Outward shift of the neighbours, maximum gap near the Fermi level and maximum shift of a host atom for a set of point defects in crystals that contain silicon

Calculations with GFN1-xTB in tblite gave the outward shift of the neighbours, maximum gap near the Fermi level and maximum shift of a host atom of 13 point defects in crystals that contain silicon, which are listed here.

```
crystal    crystal structure                                                                                                 defect  mean outward shift of neighbours (Å)  max. gap near the Fermi level (eV)  max. shift of a host atom (Å)
Si4SnC5                 P3m1                                                       Sn-on-C antisite (site 5 of 5), cell of 30 atoms                                 0.453                                0.83                            0.5
Si5PbC6                 P3m1                                                      Pb-on-Si antisite (site 5 of 5), cell of 36 atoms                                 0.275                                1.71                            0.3
Si9Ge3N16                 P1                                                      Ge-on-Si antisite (site 9 of 9), cell of 28 atoms                                 0.110                                3.94                            0.1
SiGe                     R3m  Ge-on-Si antisite (next to 1 Ge and 3 Si), +0.5% biaxial strain in the (0001) plane, cell of 32 atoms                                 0.041                                0.23                            0.1
Si3Ge7                   R3m                                                      Ge-on-Si antisite (site 2 of 3), cell of 30 atoms                                 0.025                                0.22                            0.0
SiGe3                     Cm                                                      Si-on-Ge antisite (site 8 of 9), cell of 36 atoms                                -0.027                                0.27                            0.0
SiGe2                   Imm2                                                     Si-on-Ge antisite (next to 4 Ge), cell of 30 atoms                                -0.028                                0.33                            0.0
SiGe4                   C2/m                                                      Si-on-Ge antisite (site 3 of 4), cell of 30 atoms                                -0.031                                0.29                            0.0
Si5Ge3                   R3m                                                      Si-on-Ge antisite (site 3 of 3), cell of 32 atoms                                -0.049                                0.32                            0.1
TiSi4C5                  R3m                                                                    Si-on-Ti antisite, cell of 40 atoms                                -0.089                                0.69                            0.1
Si2GeN4                  R3m                                                      Si-on-Ge antisite (6-fold site), cell of 28 atoms                                -0.108                                2.89                            0.1
SiC                   P6_3mc            C-on-Si antisite (site 2 of 2), −0.75% biaxial strain in the (0001) plane, cell of 32 atoms                                -0.241                                2.01                            0.3
Si5SnC6                 P3m1                                                       C-on-Si antisite (site 4 of 5), cell of 36 atoms                                -0.266                                1.64                            0.3
```

Of the crystals listed, the Sn-on-C antisite in Si4SnC5 has the largest outward shift of the neighbours (0.453 Å) and the C-on-Si antisite in Si5SnC6 the smallest outward shift of the neighbours (-0.266 Å). The outward shift of the neighbours and the maximum gap near the Fermi level show no clear relation in this table.